Crystals that contain iodine: mean nearest-neighbour distance, Poisson's ratio and shear modulus

This table presents the mean nearest-neighbour distance, Poisson's ratio and shear modulus of 8 crystals that contain iodine. The values were computed with LDA using the unnamed code.

| crystal | structure | mean nearest-neighbour distance (Å) | Poisson's ratio | shear modulus (GPa) |
|---|---|---|---|---|
| Ba4I7Cl | Pm | 3.334 | 0.34 | 10.34 |
| Ba4I5Cl3 | Pm | 3.185 | 0.32 | 12.57 |
| Ba4ICl7 | Pm | 3.070 | 0.33 | 15.26 |
| Sr4ICl7 | Pm | 2.923 | 0.34 | 16.81 |
| Ba2I2O | Ibam | 2.881 | 0.34 | 10.73 |
| Pb4ICl7 | Pm | 2.875 | 0.32 | 13.50 |
| ZrPI | P3m1 | 2.667 | 0.21 | 25.20 |
| LaYI2O2 | Imma | 2.605 | 0.22 | 24.18 |

- At the upper end of the range of mean nearest-neighbour distances stands Ba4I7Cl with 3.334 Å, and at the lower end LaYI2O2 with 2.605 Å.
- As a rule, those crystals whose mean nearest-neighbour distance is larger have a shear modulus that is lower.
- Not every pair follows the trend. Ba4ICl7, whose mean nearest-neighbour distance is larger than that of Ba2I2O (3.070 Å versus 2.881 Å), has a shear modulus of 15.26 GPa, which is higher than the 10.73 GPa found for Ba2I2O.
- A further counterexample is provided by Sr4ICl7 and Pb4ICl7. Although the mean nearest-neighbour distance of Sr4ICl7 is larger (2.923 Å against 2.875 Å), its shear modulus is higher, at 16.81 GPa as opposed to 13.50 GPa for Pb4ICl7.